Crystals that contain platinum compared by Poisson's ratio and volume per atom

For 10 crystals that contain platinum, the following table gives the Poisson's ratio and volume per atom. All values were calculated with optB88-vdW, using CP2K.

\begin{tabular}{lrrr}
\hline
crystal & structure & Poisson's ratio & volume per atom (Å³) \\
\hline
Pt2NCl & P-4m2 & 0.376 & 15.857 \\
ScPt3 & Cu3Au type & 0.299 & 16.089 \\
AuPt & P4/mmm & 0.419 & 16.851 \\
Pt2BrN & P-4m2 & 0.390 & 17.226 \\
PtS2 & Pa-3 & 0.348 & 17.440 \\
K2PtH4 & I4/mmm & 0.289 & 17.858 \\
ScPt & CsCl type & 0.363 & 17.862 \\
Rb2PtH4 & I4/mmm & 0.295 & 20.615 \\
Pt4Se5S3 & P3m1 & 0.234 & 20.802 \\
Cs2PtI6 & Fm-3m & 0.282 & 42.200 \\
\hline
\end{tabular}

Looking down the column for volume per atom, we find the largest value for Cs2PtI6 (42.200 Å³) and the smallest for Pt2NCl (15.857 Å³). On the whole, the volume per atom is smaller where the Poisson's ratio is higher, though the tendency is not without exceptions. The tendency has exceptions. One is AuPt, which has a higher Poisson's ratio than Pt2NCl (0.419 against 0.376) but a volume per atom of 16.851 Å³, larger than the 15.857 Å³ of Pt2NCl.